**Calculated maximum zone-centre phonon frequency without LO shift, volume per atom and density of crystals of three elements**

Each of the 11 crystals of three elements in the table was calculated with PET-MAD-S 1.6 using UPET 0.3.1, and the columns give their maximum zone-centre phonon frequency without LO shift, volume per atom and density.

| crystal | max. phonon at Γ, no LO shift (cm⁻¹) | volume per atom (Å³) | density (g/cm³) |
|---|---|---|---|
| Mg2InN (Cmcm) | 572.1 | 16.9 | 4.362 |
| Sc2CuSn (F-43m) | 210.9 | 19.4 | 5.831 |
| BaLaAg10 (Pmmm) | 166.8 | 22.4 | 8.386 |
| Cu2BrCl (P3m1) | 253.7 | 20.8 | 4.837 |
| Ta3MoC2 (P3m1) | 629.5 | 13.5 | 13.633 |
| Tl3Br2Cl (P-6m2) | 139.8 | 35.9 | 6.234 |
| LuScF6 (P2/m) | 521.2 | 12.8 | 5.399 |
| BiSbTe3 (Cc) | 163.8 | 35.4 | 6.689 |
| TiWO5 (Amm2) | 872.1 | 12.9 | 5.742 |
| Si3Ge3N8 (R3) | 917.6 | 10.4 | 4.743 |
| Nb5C2N3 (R-3m) | 609.5 | 11.2 | 7.886 |

The largest volume per atom in the table belongs to Tl3Br2Cl (35.9 Å³), the smallest to Si3Ge3N8 (10.4 Å³). As a rule, though not always, a crystal with a larger volume per atom has a lower maximum zone-centre phonon frequency without LO shift. Ta3MoC2 and LuScF6 go against this trend. Ta3MoC2 has the larger volume per atom of the two (13.5 Å³ against 12.8 Å³), yet its maximum zone-centre phonon frequency without LO shift, 629.5 cm⁻¹, is higher than that of LuScF6, 521.2 cm⁻¹. One more exception involves TiWO5 and Nb5C2N3. If we compare the two, the volume per atom of TiWO5 is larger, 12.9 Å³ against 11.2 Å³. Its maximum zone-centre phonon frequency without LO shift, however, is higher: 872.1 cm⁻¹ for TiWO5 and 609.5 cm⁻¹ for Nb5C2N3. Among the entries, 3 crystals contain nitrogen. Their volume per atom averages 12.8 Å³, while the others average 21.6 Å³. In volume per atom, LuScF6 and TiWO5 hardly differ (12.8 Å³ against 12.9 Å³). In maximum zone-centre phonon frequency without LO shift, however, they are well apart, at 521.2 cm⁻¹ and 872.1 cm⁻¹.